# A table of calculated band gaps for crystals of space group P6_222

For 9 crystals of space group P6_222, the band gaps were computed at the PBE0@PBE level with GPAW. The values are given in the table. All calculations used structures previously relaxed with PBEsol. The mean atomic mass in the table was obtained directly from the formula and not from the calculations.

| crystal | band gap (eV) | mean atomic mass (u) |
|---|---|---|
| CdTe | 1.49 | 120 |
| ZnTe | 1.94 | 96 |
| ZnSe | 2.32 | 72 |
| SnO2 | 4.42 | 50 |
| CdF2 | 6.58 | 50 |
| ZnF2 | 7.50 | 34 |
| MgF2 | 9.36 | 21 |
| SiO2 | 8.20 | 20 |
| BeF2 | 11.14 | 16 |

The largest band gap in the table was found for BeF2, at 11.14 eV, and the smallest for CdTe, at 1.49 eV. The data showed a general tendency for the mean atomic mass to be lower where the band gap was larger. The tendency did not hold for MgF2 compared with SiO2: with a larger band gap (9.36 eV against 8.20 eV), MgF2 had a higher mean atomic mass, 21 u against 20 u. Averaged over the 4 crystals that contain fluorine, the band gap was 8.64 eV. The remaining crystals averaged 3.67 eV.